Listed are 9 crystals that contain aluminium with their linear thermal expansion coefficient at 300 K, Grüneisen parameter and c-axis product of resistivity and mean free path, all calculated with PBEsol as implemented in VASP 6.6.1.

```
crystal  structure  linear thermal expansion at 300 K (×10⁻⁶/K)  Grüneisen parameter at 300 K  c-axis product of resistivity and mean free path (×10⁻¹⁶ Ω m²)
AlCuAg        P3m1                                         17.8                          2.37                                                            9.13
AlAg          R-3m                                         17.7                          2.26                                                           11.95
Al3W2       I4/mmm                                          7.2                          1.41                                                           14.36
TaAl3       P4/mmm                                         12.1                          1.75                                                           17.39
Al3PN2        P3m1                                          2.8                          0.46                                                           48.83
AlNi       WC type                                         11.8                          1.79                                                            6.35
TaAl3       I4/mmm                                          8.8                          1.56                                                           40.47
Al4Cu       I4/mmm                                         18.0                          2.03                                                            8.20
AlCo     CsCl type                                          9.2                          1.67                                                           16.72
```

The c-axis product of resistivity and mean free path ranges from 6.35 ×10⁻¹⁶ Ω m² for AlNi to 48.83 ×10⁻¹⁶ Ω m² for Al3PN2. In general, the c-axis product of resistivity and mean free path is smaller where the Grüneisen parameter is larger.

Compare AlCuAg with AlNi: the Grüneisen parameter is 2.37 against 1.79, while the c-axis product of resistivity and mean free path is 9.13 ×10⁻¹⁶ Ω m² against 6.35 ×10⁻¹⁶ Ω m², so the c-axis product of resistivity and mean free path of AlCuAg is larger despite its larger Grüneisen parameter. The same deviation occurs for TaAl3 (P4/mmm) and Al3W2. With a Grüneisen parameter of 1.75 against 1.41, TaAl3 (P4/mmm) has the larger Grüneisen parameter, while its c-axis product of resistivity and mean free path (17.39 ×10⁻¹⁶ Ω m²) is larger than that of Al3W2 (14.36 ×10⁻¹⁶ Ω m²).